Calculated values only: maximum gap near the Fermi level and substitution energy of 8 point defects in crystals that contain tin, obtained with SIESTA at the LDA level.

| crystal | crystal structure | defect | max. gap near the Fermi level (eV) | substitution energy (eV) |
|---|---|---|---|---|
| Sr2HfSnO6 | I4/m | Pb-doped, cell of 40 atoms | 2.79 | 3.12 |
| Mg4GeSnO8 | P3m1 | Li-doped, cell of 28 atoms | 2.48 | 4.53 |
| HfSnO4 | Pmn2_1 | Bi-doped, cell of 24 atoms | 1.70 | 2.87 |
| TiSnO4 | Cmmm | Zr-doped, cell of 24 atoms | 1.69 | -0.91 |
| SiGeSn2O8 | C2/m | In-doped, cell of 36 atoms | 1.53 | 1.70 |
| GeSn3O8 | Immm | Ta-doped, cell of 24 atoms | 0.77 | -4.06 |
| SnO2 | Cmmm | Bi-doped, +1% biaxial strain in the (110) plane, cell of 24 atoms | 0.62 | 2.73 |
| CdCu2SnTe4 | I-42m | Ag-doped, cell of 32 atoms | 0.47 | -0.02 |

- The substitution energy ranges from -4.06 eV for Ta-doped GeSn3O8 to 4.53 eV for Li-doped Mg4GeSnO8.
- Crystals with a larger maximum gap near the Fermi level mostly have a higher substitution energy as well, though not in every case.
- Zr-doped TiSnO4 and Bi-doped SnO2 go against this: Zr-doped TiSnO4 has the larger maximum gap near the Fermi level (1.69 eV against 0.62 eV), yet its substitution energy is lower, -0.91 eV against 2.73 eV.
- Bi-doped HfSnO4 and Zr-doped TiSnO4 have nearly the same maximum gap near the Fermi level (1.70 eV and 1.69 eV) but clearly different substitution energies: 2.87 eV and -0.91 eV.